## Calculated density and minimum optical phonon frequency of crystals that contain niobium

The table lists the calculated density and minimum optical phonon frequency of 14 crystals that contain niobium, obtained at the r2SCAN level with the unnamed code.

| crystal | structure | density (g/cm³) | min. optical phonon at Γ (cm⁻¹) |
|---|---|---|---|
| NbH2 | fluorite | 6.707 | 1058.38 |
| NbN | WC type | 8.173 | 519.34 |
| Sc3NbN4 | Pm-3m | 5.339 | 223.83 |
| NbP | I4_1md | 6.439 | 182.30 |
| NbAl3 | I4/mmm | 4.579 | 174.78 |
| NbW | Cmmm | 13.707 | 169.30 |
| NbWSiC | P3m1 | 9.963 | 157.27 |
| NbW3 | P4/mmm | 16.387 | 151.06 |
| Nb6As5P | P-62m | 7.686 | 139.31 |
| TiTaNb2 | P4mm | 9.693 | 90.67 |
| Nb4Al2CN | P-3m1 | 6.586 | 85.72 |
| Ba2LaNbO6 | C2/m | 6.180 | 64.33 |
| LaNbSe4 | I4_1/a | 5.271 | 35.27 |
| ZrNb2RuN4 | P-6m2 | 8.311 | -293.22 |

No crystal in the table exceeded the minimum optical phonon frequency of NbH2, which came to 1058.38 cm⁻¹, and none fell below the -293.22 cm⁻¹ of ZrNb2RuN4. In this table, the minimum optical phonon frequency and the density showed no clear relation to each other. Where the table listed a negative phonon frequency, it was recording an imaginary one. Any imaginary frequency meant that the structure, as arranged here, was not stable.